Densities of states near the Fermi level in a set of crystals of space group Pm

The densities of states near the Fermi level shown here for 12 crystals of space group Pm were obtained by calculation, with r2SCAN as the method and GPAW as the program. Unlike the other columns, the mean atomic mass needs no calculation beyond the chemical formula.

| crystal | DOS within 0.2 eV of the Fermi level (states/eV per atom) | mean atomic mass (u) |
|---|---|---|
| In3CuAg2Sn2 | 0.404 | 107.65 |
| PtIrSiGe | 0.140 | 122.00 |
| Nb2WCN2 | 0.172 | 68.28 |
| Zr2HfNiSi4 | 0.509 | 66.50 |
| Co2Pt2Si3Ge | 0.198 | 83.11 |
| TaSi3Ge2C2 | 0.290 | 54.31 |
| ZrHfSiGe | 0.291 | 92.61 |
| Ti2V2PdSi3 | 0.689 | 48.54 |
| Ti3PdSi4 | 0.606 | 45.30 |
| Ti4AlSi3 | 0.504 | 37.84 |
| Cu5PdSn2 | 0.291 | 82.70 |
| NiPd3Pt2Ge3 | 0.228 | 109.56 |

- The highest density of states near the Fermi level in the table belongs to Ti2V2PdSi3, at 0.689 states/eV per atom, and the lowest to PtIrSiGe, at 0.140 states/eV per atom.
- The density of states near the Fermi level and the mean atomic mass tend to run against each other. Where the density of states near the Fermi level is higher, the mean atomic mass is mostly lower.
- One exception is In3CuAg2Sn2 compared with Nb2WCN2. Although the density of states near the Fermi level of In3CuAg2Sn2 is higher, at 0.404 states/eV per atom against 0.172 states/eV per atom, its mean atomic mass of 107.65 u is higher than the 68.28 u of Nb2WCN2.